Using PBEsol in GPAW 26.7.0, we calculated the density of states near the Fermi level and net spin moment per atom of 18 films that contain nickel, and the results are listed below.

| crystal | crystal structure | film | DOS within 0.2 eV of the Fermi level (states/eV per atom) | net moment per atom (μB) |
|---|---|---|---|---|
| Tl2NiSnTe4(100) | I-42m | 8.4 Å | 0.771 | 0.21 |
| Zn2NiO3(110) | – | 9 Å, Ni at the surface | 0.306 | 0.33 |
| FeNi3B2(110) | Fmm2 | 7.2 Å | 0.845 | 0.42 |
| NiPd(10-10) | R-3m | 5.4 Å | 1.671 | 0.56 |
| Ni3Pd(110) | Pmmm | 8.3 Å | 1.706 | 0.62 |
| Ni3Cu2Ru(11-20) | – | 7 Å, Ru at the surface | 1.260 | 0.63 |
| Co2NiCu2(001) | Immm | 18.6 Å | 1.124 | 0.74 |
| CoNi2Cu(001) | – | 8 Å, Co at the surface | 1.441 | 0.74 |
| CoNiPd2(110) | Pmm2 | 8.5 Å | 1.186 | 0.83 |
| Co2Ni3(111) | – | 10 Å, Co at the surface | 1.268 | 1.06 |
| Fe3Ni5Pt2(101) | – | 10 Å, Pt at the surface | 0.852 | 1.15 |
| CoNi(001) | Pmmn | 8.5 Å | 1.315 | 1.25 |
| Fe2NiRu(110) | P4/mmm | 6.3 Å | 1.549 | 1.38 |
| FeCo2Ni3(100) | C2/m | 4.0 Å | 1.059 | 1.42 |
| Co3Ni(110) | P4/mmm | 3.4 Å | 1.222 | 1.55 |
| FeNi(110) | P4/mmm | 5.1 Å | 1.248 | 1.76 |
| MnFe2NiPt2(110) | P4/mmm | 7.6 Å | 0.947 | 1.85 |
| Mn2CoNi(110) | P4/mmm | 6.1 Å | 1.166 | 2.01 |

- For density of states near the Fermi level, the extremes are Ni3Pd(110) (1.706 states/eV per atom), with the highest value, and Zn2NiO3(110) (0.306 states/eV per atom), with the lowest value.
- No clear pattern connects density of states near the Fermi level with net spin moment per atom across the table.
- A similar density of states near the Fermi level does not guarantee a similar net spin moment per atom. For CoNiPd2(110) the values are 1.186 states/eV per atom and 0.83 μB, for Mn2CoNi(110) they are 1.166 states/eV per atom and 2.01 μB.
- On average, the density of states near the Fermi level is 1.521 states/eV per atom for the 3 crystals that contain palladium, and 1.092 states/eV per atom for the others.